Listed below are the effective electron mass and minimum direct gap of 12 crystals of four elements, as calculated with PBEsol in SIESTA. The geometries come from an earlier relaxation with r2SCAN. Mean atomic masses are derived from the formulas and do not come from the calculations.

```
crystal	mean atomic mass (u)	electron mass (mₑ)	minimum direct gap (eV)
Cs4CdPb3Br12 (Im-3m)	111.2	0.279	2.4
Cs2Tl2Br3Cl3 (Fmm2)	102.1	0.260	1.3
LaTaPb2O6 (Fm-3m)	83.0	0.281	1.6
Sr2TaBiO6 (Amm2)	66.1	1.488	3.5
Hf2GeSnO8 (P2)	56.4	0.486	3.1
LaAl2BiO6 (I-42m)	49.8	0.291	2.5
LaYNb2O8 (P2)	45.1	1.764	3.5
YSc2InN4 (Cmmm)	43.7	0.281	0.7
LiInSnO4 (Pmc2_1)	43.5	0.268	1.9
Zr2SiSnO8 (Pmmm)	38.1	0.490	1.4
K2GaBO4 (F-43m)	27.8	0.435	3.4
K2ScBO4 (F-43m)	24.7	0.461	2.9
```

- The largest effective electron mass in the table belongs to LaYNb2O8, at 1.764 mₑ, and the smallest to Cs2Tl2Br3Cl3, at 0.260 mₑ.
- A larger effective electron mass usually goes with a larger minimum direct gap in this table, with some exceptions.
- Against this tendency, Zr2SiSnO8 has a larger effective electron mass than LaAl2BiO6 (0.490 mₑ against 0.291 mₑ) but a smaller minimum direct gap (1.4 eV against 2.5 eV).
- YSc2InN4 and LiInSnO4 form a further exception. The effective electron mass of YSc2InN4, 0.281 mₑ, is larger than the 0.268 mₑ of LiInSnO4, whereas the minimum direct gap of YSc2InN4, 0.7 eV, is smaller than the 1.9 eV of LiInSnO4.
- For Hf2GeSnO8 the effective electron mass is 0.486 mₑ, for Zr2SiSnO8 it is 0.490 mₑ, almost the same. The minimum direct gap differs clearly, with 3.1 eV for Hf2GeSnO8 and 1.4 eV for Zr2SiSnO8.

Calculations of this kind do not show whether all of these crystals can be made. Some of them exist only on paper.